Using MACE at the MACE-MPA-0 level, we have calculated the change in volume per atom and distance to the site's neighbours of 7 chlorine-doped crystals, and the table below sets them side by side.

\begin{tabular}{lrrrr}
\hline
crystal & crystal structure & defect & change in volume (\%) & mean distance to neighbours (Å) \\
\hline
CsH & CsCl type & Cl-doped, cell of 32 atoms & 0.540 & 3.454 \\
PbTe & rock salt & Cl-doped, cell of 32 atoms & 0.175 & 3.327 \\
AlAs & zinc blende & Cl-doped, cell of 54 atoms & -0.596 & 2.733 \\
ZnS & P6\_3mc & Cl-doped, cell of 48 atoms & 0.238 & 2.595 \\
Hf4C3N & P4/mmm & Cl-doped, +1.6\% biaxial strain in the (001) plane, cell of 32 atoms & 1.436 & 2.514 \\
AlInCdO4 & R3m & Cl-doped, cell of 28 atoms & 3.252 & 2.431 \\
AlGaO3 & Cm & Cl-doped, cell of 30 atoms & 3.666 & 2.221 \\
\hline
\end{tabular}

On the whole, crystals with a larger change in volume per atom tend to have a smaller distance to the site's neighbours, although the trend is not without exceptions. Looking closely, Cl-doped CsH and Cl-doped AlAs do not fit the pattern. The change in volume per atom is 0.540 % for Cl-doped CsH and -0.596 % for Cl-doped AlAs, while the distance to the site's neighbours is 3.454 Å for Cl-doped CsH and 2.733 Å for Cl-doped AlAs, so the distance to the site's neighbours of Cl-doped CsH is larger. The distance to the site's neighbours is largest for Cl-doped CsH, where it reaches 3.454 Å, and smallest for Cl-doped AlGaO3, where it comes to 2.221 Å.